### Longitudinal speed of sound, density and mean nearest-neighbour distance of crystals of space group P3m1

The table lists longitudinal speed of sound, density and mean nearest-neighbour distance for 12 crystals of space group P3m1, calculated with Stillinger-Weber in LAMMPS. The mean atomic mass is not a calculated result but follows from the formula.

| crystal | mean atomic mass (u) | longitudinal speed of sound (km/s) | density (g/cm³) | mean nearest-neighbour distance (Å) |
|---|---|---|---|---|
| Cd2HgTeS2 | 103 | 3.759 | 6.217 | 2.5701 |
| Zn2HgSeS2 | 79 | 4.349 | 5.797 | 2.4139 |
| HgCdTe2 | 142 | 3.059 | 6.970 | 2.7995 |
| Zn2Cd2SeS3 | 66 | 5.088 | 4.847 | 2.4114 |
| Cd4Hg2Se3S3 | 99 | 3.972 | 6.218 | 2.5559 |
| Zn2HgS3 | 71 | 4.688 | 5.508 | 2.3755 |
| Zn2SeS | 60 | 5.255 | 4.685 | 2.3827 |
| Zn6TeSe3S2 | 68 | 5.103 | 4.940 | 2.4305 |
| Zn3Hg3Se2S4 | 90 | 4.162 | 6.413 | 2.4338 |
| Cd3HgTe2Se2 | 119 | 3.458 | 6.430 | 2.6705 |
| ZnHg2Te2S | 126 | 3.214 | 7.253 | 2.5719 |
| Zn3HgTe2S2 | 90 | 4.563 | 5.860 | 2.4568 |

In this table, a larger mean nearest-neighbour distance usually comes with a higher mean atomic mass. An exception: Zn2Cd2SeS3 has a larger mean nearest-neighbour distance than Zn2HgS3 (2.4114 Å against 2.3755 Å), yet its mean atomic mass is lower (66 u against 71 u). Of all entries, HgCdTe2 reaches the largest mean nearest-neighbour distance, 2.7995 Å, while Zn2HgS3 has the smallest mean nearest-neighbour distance, 2.3755 Å.